Summary of density of states near the Fermi level and formation energy for crystals of three elements

We calculated the density of states near the Fermi level and formation energy of 9 crystals of three elements with BEEF-vdW, using VASP 6.6.1, and the results are given below.

```
crystal   structure  DOS within 0.2 eV of the Fermi level (states/eV per atom)  formation energy (eV/atom)
Au4TeSe5       I4/m                                                       0.45                       0.087
Fe2NiPt5     I4/mmm                                                       1.01                      -0.187
GaFeCo2     Heusler                                                       0.28                      -0.230
NiPtGe       P4/nmm                                                       0.19                      -0.363
CoPtSi2      Pmc2_1                                                       0.26                      -0.568
NbAl5Ni4     P4/mmm                                                       0.38                      -0.608
Hf2TaC3      I4/mmm                                                       0.21                      -0.908
Zr3Te5Se         R3                                                       0.27                      -0.945
Y3ScO         Pm-3m                                                       1.28                      -1.140
```

The lowest density of states near the Fermi level in the table belonged to NiPtGe (0.19 states/eV per atom), the highest to Y3ScO (1.28 states/eV per atom). In this set, the formation energy did not follow the density of states near the Fermi level in any recognisable pattern.